### Calculated elastic constant C44, shear modulus and elastic constant C12 for crystals that contain sulfur

Here are 10 crystals that contain sulfur. For each one the table gives the elastic constant C44, shear modulus and elastic constant C12. These are calculated values, from PBE+D3 runs in CP2K.

| crystal | structure | C44 (GPa) | shear modulus (GPa) | C12 (GPa) |
|---|---|---|---|---|
| GaInS3 | R3c | 9.62 | 18 | 79.06 |
| CdS | rock salt | 36.69 | 39 | 51.92 |
| Cd3TeSeS | P3m1 | 10.41 | 12 | 39.69 |
| ZnIn2S4 | I-4 | 29.96 | 21 | 36.48 |
| LiSbS2 | R-3m | 27.34 | 31 | 30.17 |
| SnS2 | Fd-3m | 35.31 | 27 | 28.88 |
| AuSbSeS | R3m | 0.95 | 6 | 26.41 |
| Sb2Te2S | R3m | 29.99 | 23 | 26.24 |
| In2SeS | P-6m2 | 9.19 | 15 | 22.87 |
| Ba2S3 | I4_1md | 8.49 | 14 | 2.83 |

The highest shear modulus belongs to CdS, with 39 GPa. The lowest shear modulus belongs to AuSbSeS, with 6 GPa. Compare the shear modulus with the elastic constant C44. In most cases the crystal whose shear modulus is higher also has the higher elastic constant C44. Compare LiSbS2 and Sb2Te2S. LiSbS2 has the higher shear modulus, 31 GPa against 23 GPa. But its elastic constant C44, 27.34 GPa, is lower than the 29.99 GPa of Sb2Te2S. The same happens with In2SeS and Cd3TeSeS. Of the two, In2SeS has the higher shear modulus: 15 GPa as against 12 GPa. But the elastic constant C44 of In2SeS is lower than that of Cd3TeSeS, at 9.19 GPa as against 10.41 GPa. Take the averages. The 3 crystals that contain selenium come to 11 GPa in shear modulus, and the rest to 25 GPa.